## Calculated mean nearest-neighbour distance, work function and density of states near the Fermi level for films that contain silicon

For 11 films that contain silicon, the mean nearest-neighbour distance, work function and density of states near the Fermi level were calculated with PBE in VASP 6.6.1. The results are given below.

| crystal | crystal structure | film | mean nearest-neighbour distance (Å) | work function (eV) | DOS within 0.2 eV of the Fermi level (states/eV per atom) |
|---|---|---|---|---|---|
| HfSi(10-10) | NiAs type | 6.5 Å | 2.6635 | 4.475 | 0.324 |
| TiSi(010) | Cmmm | 12.5 Å | 2.6334 | 3.559 | 0.687 |
| NbW2Si6(100) | C2/m | 12.0 Å | 2.5795 | 4.318 | 0.521 |
| WSi2(001) | – | 8 Å, Si at the surface | 2.5634 | 4.540 | 0.620 |
| HfTiSi4(001) | P2/c | 12.2 Å | 2.5423 | 4.652 | 0.491 |
| Zr3Ti2Si10(001) | – | 9 Å, Ti at the surface | 2.5144 | 4.601 | 0.424 |
| TiPtSi2(010) | – | 13 Å, Pt at the surface | 2.4906 | 4.692 | 0.515 |
| TiSi2(001) | Cmcm | 8.9 Å | 2.4790 | 4.503 | 0.363 |
| NiPtSiGe(010) | P2_1/m | 7.2 Å | 2.3319 | 4.702 | 0.557 |
| CoNiSiGe(100) | P2_1 | 9.2 Å | 2.3034 | 4.665 | 0.626 |
| CoNiSi2(100) | Pmn2_1 | 4.8 Å | 2.2433 | 4.800 | 0.594 |

As a rule, the mean nearest-neighbour distance falls as the work function rises, although individual crystals deviate. One exception is HfTiSi4(001) compared with TiSi2(001). Its work function of 4.652 eV exceeds the 4.503 eV of TiSi2(001), while its mean nearest-neighbour distance of 2.5423 Å is larger than the 2.4790 Å of TiSi2(001). The work function ranges from 3.559 eV for TiSi(010) to 4.800 eV for CoNiSi2(100).